The data set covers 10 crystals that contain magnesium. For each of them it gives the effective electron mass and band gap, calculated with PBE+U using VASP. All structures were first relaxed with PBEsol, and these relaxed structures were used here.

```
crystal,electron mass (mₑ),band gap (eV)
Mg2Zn3CdO6 (P3m1),0.26,1.873
MgS (P6_3mc),0.26,3.486
Mg2HfTiO6 (P4/mmm),0.27,1.147
Mg3Zn2O5 (C2/m),0.29,3.317
NaMgHBr2 (Pmmm),0.37,3.685
MgPbSeS (P3m1),0.43,1.072
MgCuHBr2 (P2/m),0.47,2.528
MgCr4CdSe8 (F-43m),0.50,0.663
LiMgHBr2 (P2/m),0.53,3.724
Mg2SeSO8 (Amm2),0.68,3.639
```

Of all entries, LiMgHBr2 has the largest band gap (3.724 eV) and MgCr4CdSe8 the smallest (0.663 eV). In this table, band gap and effective electron mass show no clear relation. NaMgHBr2 and Mg2SeSO8 have nearly the same band gap (3.685 eV and 3.639 eV) but clearly different effective electron mass: 0.37 mₑ against 0.68 mₑ. A mean band gap of 3.312 eV is found for the 3 crystals that contain bromine, and one of 2.171 eV for all others.